# Crystals of space group Imm2 that contain sulfur: formation energy and minimum direct gap

This page collects calculated values of formation energy and minimum direct gap for 14 crystals of space group Imm2 that contain sulfur. All calculations were carried out in VASP with r2SCAN.

| crystal | formation energy (eV/atom) | minimum direct gap (eV) |
|---|---|---|
| ZnHg2TeS2 | -0.3771 | 0.18 |
| Cd5TeSeS3 | -0.7209 | 0.94 |
| Cd3SeS2 | -0.7779 | 1.30 |
| Zn2BeTeS2 | -0.7921 | 1.94 |
| Zn5TeSeS3 | -0.8361 | 1.68 |
| ZnCd2S3 | -0.8471 | 1.77 |
| BeCd2SeS2 | -0.8579 | 2.06 |
| Zn2BeSe2S | -0.9038 | 2.65 |
| Zn2BeSeS2 | -0.9874 | 3.19 |
| MgZn2Se2S | -1.0922 | 2.36 |
| MgZn4S5 | -1.1104 | 2.91 |
| K4HfCS6 | -1.1336 | 2.39 |
| Mg7SeS6 | -1.6246 | 3.62 |
| Ba3In2S3O3 | -1.9357 | 1.36 |

In general, the formation energy falls as the minimum direct gap rises, though not in every case. The trend does not hold for Zn2BeSe2S and Ba3In2S3O3. Although the minimum direct gap of Zn2BeSe2S is larger (2.65 eV compared with 1.36 eV), its formation energy of -0.9038 eV/atom is higher than the -1.9357 eV/atom of Ba3In2S3O3.